### Films that contain silver: work function and mean nearest-neighbour distance

We look at 13 films that contain silver. Their work function and mean nearest-neighbour distance were calculated with PBE. The code was VASP 6.6.1.

| crystal | crystal structure | film | work function (eV) | mean nearest-neighbour distance (Å) |
|---|---|---|---|---|
| AgSn(111) | – | 10 Å, Sn at the surface | 3.815 | 2.93 |
| Cu2AgSn(010) | P2_1/m | 8.9 Å | 4.473 | 2.67 |
| In2Ag3(11-20) | – | 7 Å, In at the surface | 4.091 | 2.93 |
| In2Ag(101) | – | 9 Å, In at the surface | 3.975 | 2.91 |
| CoAg(11-20) | WC type | 8.1 Å | 4.194 | 2.48 |
| AlAg(11-20) | WC type | 6.0 Å | 4.061 | 2.66 |
| Nb2Zn3Ag3(111) | – | 9 Å, Ag at the surface | 4.476 | 2.72 |
| Al2GaAg2(001) | – | 10 Å, Ga at the surface | 4.169 | 2.70 |
| Fe4Ag(111) | – | 8 Å, Ag at the surface | 4.160 | 2.45 |
| AgAuBi(111) | – | 8 Å, Ag at the surface | 4.555 | 2.92 |
| Al2GaAg3(11-20) | – | 9 Å, Ga at the surface | 4.075 | 2.73 |
| Cd3Ag3Au2(111) | – | 10 Å, Cd at the surface | 4.221 | 2.93 |
| Al2CuAg2(010) | Immm | 5.9 Å | 4.315 | 2.65 |

There is no clear link between work function and mean nearest-neighbour distance in these data. The work function ranges from 3.815 eV for AgSn(111) to 4.555 eV for AgAuBi(111).